### Table of maximum atomic spin moment and density of states near the Fermi level across films that contain iron

The following table gives calculated maximum atomic spin moment and density of states near the Fermi level for 8 films that contain iron. The calculations used PBE and were carried out in FLEUR MaX-R8.1. The structures used here were first relaxed with LDA. The tabulated values were then calculated on those fixed structures.

```
crystal           crystal structure                     film  max. spin moment of an atom (μB)  DOS within 0.2 eV of the Fermi level (states/eV per atom)
Fe4Ni3Ru2(10-10)                  –  10 Å, Ru at the surface                              2.35                                                        1.4
FeCoNi(100)                       –  12 Å, Co at the surface                              2.11                                                        1.2
FeNi(0001)                        –   8 Å, Fe at the surface                              2.31                                                        1.1
Fe2CoNi2Pt(100)                   –  12 Å, Pt at the surface                              2.37                                                        1.1
Al2Fe4Ni3(10-10)                  –  10 Å, Al at the surface                              2.19                                                        1.0
Fe2CoNi(110)                 P4/mmm                    8.1 Å                              2.86                                                        0.8
Fe2Co3Pt(110)                     –  12 Å, Pt at the surface                              2.72                                                        0.8
FeCo(110)                         –  12 Å, Fe at the surface                              2.81                                                        0.7
```

Of the crystals listed, Fe2CoNi(110) has the largest maximum atomic spin moment (2.86 μB) and FeCoNi(100) has the smallest maximum atomic spin moment (2.11 μB). Sorting by maximum atomic spin moment and by density of states near the Fermi level gives broadly opposite orders, since crystals with a larger maximum atomic spin moment tend to have a lower density of states near the Fermi level.

When Fe4Ni3Ru2(10-10) and Al2Fe4Ni3(10-10) are compared, the tendency is reversed: Fe4Ni3Ru2(10-10) has the larger maximum atomic spin moment, 2.35 μB against 2.19 μB, yet its density of states near the Fermi level is higher, 1.4 states/eV per atom against 1.0 states/eV per atom. Splitting the table by whether the crystals contain cobalt gives a mean maximum atomic spin moment of 2.57 μB for those 5 crystals and 2.28 μB for the rest. Compare Fe4Ni3Ru2(10-10) (maximum atomic spin moment 2.35 μB) with Fe2CoNi2Pt(100) (maximum atomic spin moment 2.37 μB). The maximum atomic spin moment is nearly the same, yet the density of states near the Fermi level is 1.4 states/eV per atom in one case and 1.1 states/eV per atom in the other.